## Table of electron affinity, ionisation energy and minimum direct gap for films with (11-20) faces that contain oxygen

For this report I calculated the electron affinity, ionisation energy and minimum direct gap of 15 films with (11-20) faces that contain oxygen with HSE06@PBE, using GPAW, and the results are collected in the table. The atomic positions and cell shapes come from a relaxation that I had done before with PBE.

| crystal | crystal structure | film | electron affinity (eV) | ionisation energy (eV) | minimum direct gap (eV) |
|---|---|---|---|---|---|
| RbClO3(11-20) | R3m | 12.1 Å | 0.838 | 7.46 | 6.728 |
| Al2O3(11-20) | R-3 | 7.3 Å | 3.347 | 8.61 | 5.265 |
| LaLuO3(11-20) | P3m1 | 7.5 Å | 1.127 | 5.48 | 4.647 |
| ZnBeO2(11-20) | P3m1 | 5.9 Å | 3.287 | 7.61 | 4.319 |
| Mg3ZnO4(11-20) | P3m1 | 6.6 Å | 2.925 | 6.97 | 4.043 |
| RbLuSO(11-20) | R3m | 3.7 Å | 1.786 | 5.61 | 3.822 |
| AlGaO3(11-20) | R3c | 9.9 Å | 4.622 | 8.41 | 3.787 |
| LaAgO2(11-20) | R-3m | 5.8 Å | 1.553 | 5.03 | 3.641 |
| Al2CO(11-20) | P-6m2 | 8.7 Å | 2.538 | 5.72 | 3.461 |
| AlInO3(11-20) | R3c | 10.4 Å | 4.649 | 7.86 | 3.209 |
| InGaZnO4(11-20) | R3m | 6.7 Å | 4.613 | 7.67 | 3.150 |
| ZnCdO2(11-20) | P3m1 | 3.4 Å | 4.273 | 7.19 | 2.943 |
| MgZn2CdO4(11-20) | P3m1 | 6.7 Å | 4.309 | 7.13 | 2.822 |
| BaSrO2(11-20) | R-3m | 9.6 Å | 1.190 | 3.98 | 2.795 |
| Cs2O(11-20) | R-3m | 8.5 Å | 1.265 | 3.13 | 1.904 |

Crystals with a larger electron affinity mostly have a higher ionisation energy as well, though this is a tendency and not a strict rule. An example that breaks the pattern is RbLuSO(11-20) compared with RbClO3(11-20). Its electron affinity (1.786 eV) is larger than that of RbClO3(11-20) (0.838 eV), and still its ionisation energy (5.61 eV) is lower than the 7.46 eV of RbClO3(11-20).